**Crystals that contain gallium, with mean nearest-neighbour distance and band gap**

This table holds calculated mean nearest-neighbour distance and band gap for 13 crystals that contain gallium. The method is PW91, and the program is VASP 6.6.1.

| crystal | mean nearest-neighbour distance (Å) | band gap (eV) |
|---|---|---|
| GaTlAsP (R3m) | 2.52 | 0.0 |
| GaInP2 (P4/mmm) | 2.63 | 0.0 |
| Ga3InO6 (R3) | 1.98 | 1.9 |
| ScGaF6 (R-3) | 1.93 | 6.3 |
| AlGa2P2N (Imm2) | 2.18 | 0.4 |
| AlGa2InS6 (R3) | 2.42 | 0.7 |
| GaAs (rock salt) | 2.70 | 0.0 |
| GaAlN2 (P-4m2) | 1.92 | 2.7 |
| Nb6AlGa (Pm-3) | 2.64 | 0.0 |
| AlGa2As2P (P3m1) | 2.43 | 0.8 |
| AlGa2InAs4 (P-4m2) | 2.51 | 0.2 |
| NbGa3 (I4/mmm) | 2.71 | 0.0 |
| AlGaS3 (R3c) | 2.40 | 1.4 |

Crystals with a larger band gap mostly have a smaller mean nearest-neighbour distance. AlGa2P2N and AlGa2As2P are one counterexample. The band gap of AlGa2As2P (0.8 eV) is larger than that of AlGa2P2N (0.4 eV), but the mean nearest-neighbour distance of AlGa2As2P (2.43 Å) is larger than that of AlGa2P2N (2.18 Å).